Calculated change in volume per atom and maximum gap near the Fermi level of point defects in crystals that contain magnesium

Using VASP 6.6.1 with PBE, the change in volume per atom and maximum gap near the Fermi level were calculated for 11 point defects in crystals that contain magnesium, and the results are gathered in the table.

| crystal | crystal structure | defect | change in volume (%) | max. gap near the Fermi level (eV) |
|---|---|---|---|---|
| Mg4TiN4 | P-43m | 12.5% C | 2.124 | 1.2 |
| Mg2Hg2Te3Se | Pmm2 | 8.33% Sb | -0.139 | 0.3 |
| Mg4ZnO5 | C2/m | H-doped, cell of 30 atoms | 1.838 | 3.4 |
| Mg2Cd3Te5 | R3m | Se-doped, cell of 30 atoms | -1.294 | 1.0 |
| Mg2SeS | P-4m2 | Br-doped, cell of 32 atoms | 1.793 | 2.5 |
| MgZn2O3 | Cm | In-doped, cell of 36 atoms | 2.436 | 1.2 |
| MgZnO2 | R-3m | Sb-doped, −1.6% biaxial strain in the (0001) plane, cell of 28 atoms | 3.744 | 2.1 |
| MgZnSe2 | P6_3mc | 25% Cu | -1.316 | 0.7 |
| Mg4TeSe3 | R3m | Br-doped, −3% biaxial strain in the (0001) plane, cell of 32 atoms | 1.216 | 1.1 |
| Mg3ZnF8 | Pmmm | Ag-doped, cell of 36 atoms | 2.719 | 3.6 |
| MgZn4O5 | R3m | Ga-doped, cell of 30 atoms | 0.707 | 0.6 |

Among these crystals, Ag-doped Mg3ZnF8 has the largest maximum gap near the Fermi level at 3.6 eV, while Mg2Hg2Te3Se with 8.33% Sb has the smallest at 0.3 eV. The change in volume per atom and the maximum gap near the Fermi level tend to rise together, with a larger change in volume per atom generally accompanied by a larger maximum gap near the Fermi level. Still, there are departures from the trend, such as In-doped MgZn2O3 and Br-doped Mg2SeS. Here In-doped MgZn2O3 has the larger change in volume per atom, at 2.436 % against 1.793 %, while its maximum gap near the Fermi level is smaller, at 1.2 eV against 2.5 eV.